### Table of mean nearest-neighbour distance and density of states near the Fermi level for crystals of two elements

The table lists the mean nearest-neighbour distance and density of states near the Fermi level of 12 crystals of two elements. All values come from calculations with r2SCAN in VASP.

```
crystal,structure,mean nearest-neighbour distance (Å),DOS within 0.2 eV of the Fermi level (states/eV per atom)
Th3Si2,P4/mbm,2.875,0.8
LaTe,rock salt,3.246,0.7
CaAu3,I4/mmm,3.012,0.3
Fe3Ge,Cu3Au type,2.592,0.4
ZrCl2,fluorite,2.740,1.9
TaO2,P4_2/mnm,2.006,0.4
In2Rh,P4/mmm,2.747,0.5
CoRu,NiAs type,2.576,1.2
TiSn,NiAs type,2.815,0.5
Ge5Pb3,C222,2.750,0.5
GaFe,CsCl type,2.544,1.0
Li3Zn2,R-3m,2.609,0.3
```

In these crystals, the mean nearest-neighbour distance does not follow the density of states near the Fermi level in any clear way.